# Lattice parameter c and volume per atom of crystals of space group P-6 that contain nitrogen

For 8 crystals of space group P-6 that contain nitrogen, the lattice parameter c and volume per atom given below were calculated with LDA using GPAW 26.7.0.

\begin{tabular}{lrr}
\hline
crystal & c (Å) & volume per atom (Å³) \\
\hline
NbV2N3 & 2.7430 & 9.637 \\
Ta2VN3 & 2.7960 & 10.251 \\
Al3P3N8 & 2.8523 & 10.606 \\
Si3Ge3N8 & 2.9848 & 11.253 \\
V3Al3N8 & 3.0866 & 12.076 \\
Hf3Ge3N8 & 3.2253 & 14.267 \\
Nb3Al3N8 & 3.2388 & 13.470 \\
Ta3Al3N8 & 3.2435 & 13.544 \\
\hline
\end{tabular}

Crystals with a larger lattice parameter c generally have a larger volume per atom. Although the lattice parameter c of Nb3Al3N8 is larger than that of Hf3Ge3N8 (3.2388 Å against 3.2253 Å), its volume per atom is smaller (13.470 Å³ against 14.267 Å³).

The series V3Al3N8 3.0866 Å, Nb3Al3N8 3.2388 Å, Ta3Al3N8 3.2435 Å, differing by one element down a group, shows a lattice parameter c rising at every step. Averaged over the 3 crystals that contain vanadium, the lattice parameter c is 2.8752 Å, compared with 3.1089 Å for the rest. The lattice parameter c ranges from 2.7430 Å for NbV2N3 to 3.2435 Å for Ta3Al3N8.